## Crystals that contain rubidium: formation energy, maximum atomic spin moment and volume per atom

This table collects the calculated formation energy, maximum atomic spin moment and volume per atom of 9 crystals that contain rubidium. All values come from PBE+U calculations carried out in VASP.

```
crystal     structure  formation energy (eV/atom)  max. spin moment of an atom (μB)  volume per atom (Å³)
Rb2V2ZnO7          Cc                       -2.28                              0.00                 21.07
RbVO2F2          Pnma                       -2.71                              0.00                 19.87
RbVF5          Pmc2_1                       -3.17                              0.99                 17.09
RbNiAgF5         Imma                       -2.20                              1.81                 16.62
RbTa2CoO7        Pmma                       -2.72                              1.87                 16.30
Rb2VCu3F10       C2/m                       -2.46                              1.92                 15.64
RbK2FeO3         C2/m                       -1.63                              4.12                 19.64
RbMnFeF6         C2/c                       -2.90                              4.66                 16.99
RbMnAlF6         Imma                       -3.45                              4.68                 15.41
```

There is a general tendency for a larger volume per atom to be accompanied by a smaller maximum atomic spin moment. Compare RbK2FeO3 with RbNiAgF5: the volume per atom is 19.64 Å³ for RbK2FeO3 and 16.62 Å³ for RbNiAgF5, so larger for RbK2FeO3, whereas the maximum atomic spin moment of RbK2FeO3, 4.12 μB, is larger than that of RbNiAgF5, 1.81 μB.